This brief covers 9 crystals that contain selenium. For each, it gives elastic constant C12, Poisson's ratio, formation energy and Young's modulus. The values come from LDA calculations run in CP2K 2026.2.

| crystal | structure | C12 (GPa) | Poisson's ratio | formation energy (eV/atom) | Young's modulus (GPa) |
|---|---|---|---|---|---|
| Sn2TeSeS2 | P3m1 | 45 | 0.3191 | −0.31 | 41.86 |
| ZrTiSe4 | P-3m1 | 25 | 0.2215 | −1.26 | 67.60 |
| Hg5Se2S3 | I-4m2 | 41 | 0.3856 | −0.24 | 42.37 |
| GaAgSe2 | I-42d | 60 | 0.3609 | −0.41 | 55.66 |
| TiSnSe4 | P3m1 | 32 | 0.2797 | −0.70 | 47.63 |
| Mo2Te3Se | P-3m1 | 38 | 0.2078 | −0.31 | 81.57 |
| Y2Se3 | P-3m1 | 60 | 0.3846 | −1.81 | 45.76 |
| CdPbSe2 | R-3m | 48 | 0.3144 | −0.48 | 74.90 |
| AlSbTe2Se | R3m | 36 | 0.2989 | −0.34 | 46.74 |

At the top of the formation energy range is Hg5Se2S3, with −0.24 eV/atom. At the bottom is Y2Se3, with −1.81 eV/atom. Knowing the formation energy of a crystal here says little about its Young's modulus. Mean formation energy: −0.32 eV/atom for the 3 crystals that contain tellurium, −0.82 eV/atom for all others.